### Crystals that contain titanium: densities of states near the Fermi level

For 10 crystals that contain titanium, the densities of states near the Fermi level were calculated with PBEsol using CP2K and are given below. The structures used had been relaxed beforehand with r2SCAN. Unlike the other columns, the mean atomic mass is derived directly from the formula rather than calculated.

| crystal | structure | mean atomic mass (u) | DOS within 0.2 eV of the Fermi level (states/eV per atom) |
|---|---|---|---|
| Ti2TaAl2W3 | C2 | 110.3 | 1.11 |
| LaLuTi2O6 | I-42m | 50.6 | 0.56 |
| ZrTiMoN3 | I4mm | 46.2 | 0.49 |
| Ti4CN3 | R-3m | 30.7 | 0.37 |
| TiTa2Nb2N5 | P-6m2 | 66.6 | 0.32 |
| TiTa2V2C5 | I4/mmm | 57.2 | 0.49 |
| K2TiWO6 | P4/mmm | 40.6 | 0.08 |
| TiNbAl3Co3 | R-3m | 49.8 | 0.64 |
| Ti3Cu2 | I4/mmm | 54.1 | 1.09 |
| TiTaIrMo | F-43m | 129.2 | 0.29 |

Among the crystals listed, Ti2TaAl2W3 has the highest density of states near the Fermi level, at 1.11 states/eV per atom, and K2TiWO6 the lowest, at 0.08 states/eV per atom. Within this set, the mean atomic mass gives no clear indication of the density of states near the Fermi level.